Calculated band gap, ionisation energy and electron affinity of films that contain silicon

Calculations with PBE in VASP gave the band gap, ionisation energy and electron affinity of 14 films that contain silicon, which are collected in this table. The geometries used here came from an earlier relaxation with PBEsol.

| crystal | crystal structure | film | band gap (eV) | ionisation energy (eV) | electron affinity (eV) |
|---|---|---|---|---|---|
| Lu2Si2O7(110) | C2/m | 15.9 Å | 4.137 | 6.604 | 2.47 |
| MgSiN2(110) | I-42d | 8.1 Å | 2.523 | 5.278 | 2.75 |
| MgSiO3(100) | C2/m | 15.5 Å | 3.280 | 6.481 | 3.20 |
| Si2Ge3Sn(010) | Imm2 | 6.1 Å, H-capped | 0.941 | 4.271 | 3.33 |
| SiGeN2O(001) | P2_1 | 9.6 Å | 2.701 | 6.457 | 3.76 |
| HfSiO4(110) | I4_1/amd | 4.7 Å | 4.036 | 7.831 | 3.79 |
| SiGe(010) | Ama2 | 16.6 Å, H-capped | 0.788 | 4.591 | 3.80 |
| Si3Sn(010) | Fmm2 | 4.8 Å, H-capped | 1.059 | 4.970 | 3.91 |
| SiGe2Sn(10-10) | P6_3mc | 10.7 Å, H-capped | 0.452 | 4.375 | 3.92 |
| LaNbSi2O8(100) | I-4m2 | 6.9 Å | 2.658 | 7.170 | 4.51 |
| SiO2(001) | P4_12_12 | 7.0 Å | 3.520 | 8.071 | 4.55 |
| Si2CN4(010) | P2_1/m | 4.1 Å | 0.732 | 5.516 | 4.78 |
| SiGeO4(110) | I4_1md | 6.5 Å | 3.057 | 8.479 | 5.42 |
| TiSiO4(100) | Cmmm | 15.6 Å | 0.952 | 7.473 | 6.52 |

The calculated ionisation energy was highest for SiGeO4(110) (8.479 eV) and lowest for Si2Ge3Sn(010) (4.271 eV). The ionisation energy tended to follow the band gap. Crystals whose band gap was larger generally showed a higher ionisation energy. The tendency did not hold for Lu2Si2O7(110) and SiGeO4(110). Lu2Si2O7(110) had a band gap of 4.137 eV and an ionisation energy of 6.604 eV, while SiGeO4(110) had 3.057 eV and 8.479 eV, so the larger band gap came with the lower ionisation energy. Of the crystals in the table, 8 contain oxygen. Their ionisation energy averaged 7.321 eV, whereas the others averaged 4.833 eV. The band gap of Si2Ge3Sn(010), 0.941 eV, was close to that of TiSiO4(100), 0.952 eV. Their ionisation energies differed clearly, however: 4.271 eV against 7.473 eV.